## Crystals of space group P1 compared by mean nearest-neighbour distances

For 8 crystals of space group P1, the table gives mean nearest-neighbour distances as calculated with PET-OMAD-S in UPET. Only the formula is needed for the mean atomic mass, so this column is not a calculated result.

| crystal | mean atomic mass (u) | mean nearest-neighbour distance (Å) |
|---|---|---|
| TaNbSb2 | 129.3 | 2.768 |
| AlIn4SbAsP3 | 77.6 | 2.501 |
| Al3GaIn8P12 | 60.0 | 2.439 |
| ZrHfTi2O8 | 41.1 | 1.978 |
| YSc2Al2InN6 | 36.0 | 1.977 |
| ScAlGaInN4 | 39.1 | 1.961 |
| Mg4Si2GeSnN8 | 28.5 | 1.869 |
| Si2GeSnO8 | 31.3 | 1.685 |

With 2.768 Å, TaNbSb2 has the largest mean nearest-neighbour distance in the table, while Si2GeSnO8 has the smallest, 1.685 Å. The mean nearest-neighbour distance and the mean atomic mass tend to rise together: a crystal whose mean nearest-neighbour distance is larger usually has a higher mean atomic mass. Against the trend, the mean atomic mass of YSc2Al2InN6 (36.0 u) is lower than that of ScAlGaInN4 (39.1 u), even though the mean nearest-neighbour distance of YSc2Al2InN6 is larger, 1.977 Å against 1.961 Å.